Calculations with LDA in SIESTA were carried out for 7 point defects in crystals that contain gallium, and the resulting maximum atomic spin moment and maximum gap near the Fermi level are collected below. The crystal structures had been relaxed beforehand with PBEsol.

```
crystal,crystal structure,defect,max. spin moment of an atom (μB),max. gap near the Fermi level (eV)
Zn2Al3GaO8,R-3m,"Al vacancy, cell of 27 atoms",0.464,3.1
Ga2CdO4,spinel,"Cd vacancy, cell of 27 atoms",0.427,1.6
GaSe,–,"Ga-on-Se antisite, sheet, cell of 32 atoms",0.306,0.9
GaAl3N4,Pm-3m,"N interstitial, cell of 33 atoms",0.254,1.1
GaAlN2,P3m1,"Ga interstitial, cell of 37 atoms",0.217,1.3
InGaZnO4,R3m,"Li-doped, cell of 28 atoms",0.163,1.5
ScZnGaO4,R3m,"Cd-doped, cell of 28 atoms",0.142,2.1
```

A clear connection between the maximum gap near the Fermi level and the maximum atomic spin moment is not apparent in these data. Values of the maximum gap near the Fermi level range from 0.9 eV for the Ga-on-Se antisite in GaSe to 3.1 eV for the Al vacancy in Zn2Al3GaO8.